Crystals that contain chlorine, calculated volume per atom, effective electron mass and band gap

The table below lists the volume per atom, effective electron mass and band gap of 8 crystals that contain chlorine, calculated with rVV10 in Quantum ESPRESSO 7.5. Unlike the other columns, the mean atomic mass followed directly from the formula.

```
crystal,structure,volume per atom (Å³),electron mass (mₑ),band gap (eV),mean atomic mass (u)
CdCl2,R-3m,25.000,0.33,3.02,61.10
Hg3Bi2S2Cl8,C2/m,27.335,1.53,2.73,91.16
Hg3Sb2S2Cl8,C2/m,27.085,1.67,2.61,79.53
BeCl2,Ibam,21.462,0.63,6.17,26.64
HfCl4,P2/c,26.716,2.37,3.75,64.06
SnCl4,P2/c,26.550,0.59,1.90,52.10
In2ICl,Amm2,34.538,0.26,1.08,98.00
Hg3BiSbS2Cl8,Cm,27.201,1.56,2.66,85.35
```

In most cases, the crystals with the higher mean atomic mass also showed the larger volume per atom. An exception to this was found in CdCl2 compared with SnCl4: 61.10 u against 52.10 u for the mean atomic mass, which is higher for CdCl2, but 25.000 Å³ against 26.550 Å³ for the volume per atom, which is smaller for CdCl2. The volume per atom ranged from 21.462 Å³ for BeCl2 to 34.538 Å³ for In2ICl.